Crystals that contain arsenic, calculated Fermi velocity and volume per atom

The Fermi velocity and volume per atom of 14 crystals that contain arsenic were calculated with r2SCAN, using VASP, and are given in the table.

```json
[
  {"crystal": "AsTe", "structure": "zinc blende", "mean Fermi velocity (×10⁵ m/s)": 7.0, "volume per atom (Å³)": 35.70},
  {"crystal": "SnAs", "structure": "zinc blende", "mean Fermi velocity (×10⁵ m/s)": 4.7, "volume per atom (Å³)": 32.45},
  {"crystal": "OsPbAsP", "structure": "P3m1", "mean Fermi velocity (×10⁵ m/s)": 4.6, "volume per atom (Å³)": 24.83},
  {"crystal": "InAs", "structure": "rock salt", "mean Fermi velocity (×10⁵ m/s)": 7.9, "volume per atom (Å³)": 22.96},
  {"crystal": "NaTaAs2", "structure": "R-3m", "mean Fermi velocity (×10⁵ m/s)": 5.7, "volume per atom (Å³)": 21.03},
  {"crystal": "NbAs", "structure": "rock salt", "mean Fermi velocity (×10⁵ m/s)": 5.7, "volume per atom (Å³)": 18.15},
  {"crystal": "TaNbAs2", "structure": "R-3m", "mean Fermi velocity (×10⁵ m/s)": 5.2, "volume per atom (Å³)": 18.11},
  {"crystal": "Ag3As", "structure": "Pmm2", "mean Fermi velocity (×10⁵ m/s)": 7.7, "volume per atom (Å³)": 17.87},
  {"crystal": "TaNbAsP", "structure": "Imm2", "mean Fermi velocity (×10⁵ m/s)": 3.4, "volume per atom (Å³)": 16.66},
  {"crystal": "IrAs", "structure": "NiAs type", "mean Fermi velocity (×10⁵ m/s)": 7.3, "volume per atom (Å³)": 16.58},
  {"crystal": "Zr2AsN", "structure": "P4/mmm", "mean Fermi velocity (×10⁵ m/s)": 7.6, "volume per atom (Å³)": 16.51},
  {"crystal": "CoAs", "structure": "NiAs type", "mean Fermi velocity (×10⁵ m/s)": 5.1, "volume per atom (Å³)": 13.43},
  {"crystal": "LiRh2As", "structure": "Heusler", "mean Fermi velocity (×10⁵ m/s)": 3.0, "volume per atom (Å³)": 12.73},
  {"crystal": "Fe3As", "structure": "Cu3Au type", "mean Fermi velocity (×10⁵ m/s)": 5.3, "volume per atom (Å³)": 12.73}
]
```

No clear relation between volume per atom and Fermi velocity shows in this table. TaNbAsP and IrAs differ little in volume per atom, 16.66 Å³ against 16.58 Å³, yet clearly in Fermi velocity, 3.4 ×10⁵ m/s against 7.3 ×10⁵ m/s. InAs has the highest Fermi velocity at 7.9 ×10⁵ m/s. LiRh2As has the lowest Fermi velocity at 3.0 ×10⁵ m/s.